**Ionisation energy and minimum direct gap of films with (10-10) faces**

The table below gives the ionisation energy and minimum direct gap of 12 films with (10-10) faces, calculated with PBE in Quantum ESPRESSO.

| crystal | crystal structure | film | ionisation energy (eV) | minimum direct gap (eV) |
|---|---|---|---|---|
| LiI(10-10) | wurtzite | 11.9 Å | 6.6 | 4.4 |
| GeC(10-10) | wurtzite | 14.1 Å, H-capped | 4.4 | 2.5 |
| C(10-10) | P6_3/mmc | 8.7 Å, H-capped | 3.1 | 2.2 |
| CdS(10-10) | wurtzite | 3.6 Å | 5.8 | 2.0 |
| ScInO3(10-10) | P6_3/mmc | 12.0 Å | 5.4 | 1.7 |
| InAs(10-10) | wurtzite | 3.8 Å | 5.1 | 1.3 |
| ZnO(10-10) | wurtzite | 5.7 Å | 5.9 | 1.3 |
| ScGa3N4(10-10) | – | 11 Å, Sc at the surface | 3.5 | 1.3 |
| Cd6Te5Se(10-10) | P31m | 13.9 Å | 5.4 | 1.2 |
| CuCl(10-10) | wurtzite | 13.3 Å | 5.3 | 1.1 |
| Al4InN5(10-10) | – | 14 Å, In at the surface | 4.7 | 0.7 |
| Zn3CdO4(10-10) | – | 11 Å, Cd at the surface | 5.1 | 0.5 |

The minimum direct gap and the ionisation energy do not appear to be related in any consistent way here. The minimum direct gap ranges from 0.5 eV for Zn3CdO4(10-10) up to 4.4 eV for LiI(10-10).